Films that contain silicon compared by work function and density of states at the Fermi level

Below are the work function and density of states at the Fermi level of 14 films that contain silicon. Each value comes from a PBEsol calculation carried out in the unnamed plane-wave code.

```
crystal	crystal structure	film	work function (eV)	DOS at the Fermi level (states/eV per atom)
NiPtSiGe(100)	Pmn2_1	3.6 Å	4.9	0.74
HfTi2TaSi4(010)	–	10 Å, Hf at the surface	3.9	0.72
MoSi2(110)	I4/mmm	6.8 Å	4.3	0.54
SiGe2Pb(11-20)	P3m1	6.3 Å	4.9	0.52
TiTaSi2(010)	–	10 Å, Ta at the surface	4.2	0.51
Ti2Nb3Si5C10(11-20)	–	8 Å, Ti at the surface	3.9	0.45
Ti2TaVSi4(010)	–	10 Å, V at the surface	4.3	0.44
NiSi(100)	Pnma	12.7 Å	4.9	0.43
CoPdSi2(001)	P2_1	13.8 Å	4.9	0.39
Nb3W2Si5C10(11-20)	–	8 Å, W at the surface	4.7	0.37
YAl2Si2(11-20)	P-3m1	6.3 Å	4.1	0.32
NbSiC2(11-20)	R3m	8.0 Å	4.0	0.26
Ta2Nb3Si5C10(11-20)	–	8 Å, Ta at the surface	4.2	0.24
AgSi4(100)	Fmmm	4.9 Å	4.6	0.22
```

The highest density of states at the Fermi level belongs to NiPtSiGe(100) (0.74 states/eV per atom) and the lowest to AgSi4(100) (0.22 states/eV per atom). Knowing the work function of one of these crystals tells us little about its density of states at the Fermi level.